Results of a calculation of maximum atomic spin moment and maximum gap near the Fermi level for point defects in crystals that contain oxygen

In a series of GPAW calculations with r2SCAN, the maximum atomic spin moment and maximum gap near the Fermi level were determined for 12 point defects in crystals that contain oxygen, and the table summarizes the outcome.

| crystal | crystal structure | defect | max. spin moment of an atom (μB) | max. gap near the Fermi level (eV) |
|---|---|---|---|---|
| CoCO3 | R-3c | 25% B | 2.86 | 0.98 |
| MgCr2O4 | I4_1/amd | Cr vacancy, cell of 27 atoms | 2.71 | 1.08 |
| Fe2Se3O9 | P6_3/m | O interstitial, cell of 29 atoms | 4.08 | 1.21 |
| Ba2TaBiO6 | R-3 | W-doped, cell of 40 atoms | 0.66 | 1.76 |
| Mg5ZnO6 | C2/m | 20% Cu | 0.66 | 1.77 |
| NaNO3 | R-3c | 16.7% F | 0.20 | 2.57 |
| BaO2 | I4/mmm | K-doped, cell of 24 atoms | 0.06 | 2.70 |
| CaGe2O5 | Pbam | In-doped, cell of 32 atoms | 0.15 | 3.07 |
| K2CaC2O6 | R-3m | 25% Al | 0.20 | 4.23 |
| ZrGeO4 | I4_1/a | Sc-doped, cell of 24 atoms | 0.06 | 4.44 |
| ZrHfO4 | Pban | Y-doped, cell of 24 atoms | 0.05 | 4.69 |
| YAlO3 | R32 | Ca-doped, cell of 40 atoms | 0.04 | 4.80 |

The maximum atomic spin moment spans a range from 0.04 μB for Ca-doped YAlO3 up to 4.08 μB for the O interstitial in Fe2Se3O9. A general tendency emerges from the data, in that a smaller maximum atomic spin moment is usually found in crystals with a larger maximum gap near the Fermi level. One pair that departs from this trend is K2CaC2O6 with 25% Al and K-doped BaO2. Although the maximum gap near the Fermi level of K2CaC2O6 with 25% Al is larger (4.23 eV compared with 2.70 eV), its maximum atomic spin moment of 0.20 μB is larger than the 0.06 μB found for K-doped BaO2.